Below are formation energy and effective electron mass for 9 crystals of two elements, as obtained from calculations with r2SCAN in the unnamed plane-wave code.

```
crystal    structure  formation energy (eV/atom)  electron mass (mₑ)
Cd3P2           Ia-3                     −0.1372               0.046
Cs3Sb          Fm-3m                     −0.5308               0.194
AlP      zinc blende                     −0.7488               0.322
BN       zinc blende                     −1.3204               0.376
SiO2        P4_12_12                     −3.0147               0.533
TiO2        fluorite                     −3.0481               0.814
La2O3           Ia-3                     −3.6829               0.681
Gd2O3           Ia-3                     −3.7195               0.584
ThO2        fluorite                     −4.1998               1.572
```

Formation energy and effective electron mass tend to move in opposite directions here. Crystals with a higher formation energy mostly show a smaller effective electron mass. The tendency does not hold for TiO2 compared with Gd2O3. With formation energy values of −3.0481 eV/atom and −3.7195 eV/atom, their effective electron masses are 0.814 mₑ and 0.584 mₑ, so the effective electron mass of TiO2 is larger. The effective electron mass ranges from 0.046 mₑ for Cd3P2 to 1.572 mₑ for ThO2. The 5 crystals that contain oxygen have a mean effective electron mass of 0.837 mₑ. For the others the mean is 0.235 mₑ.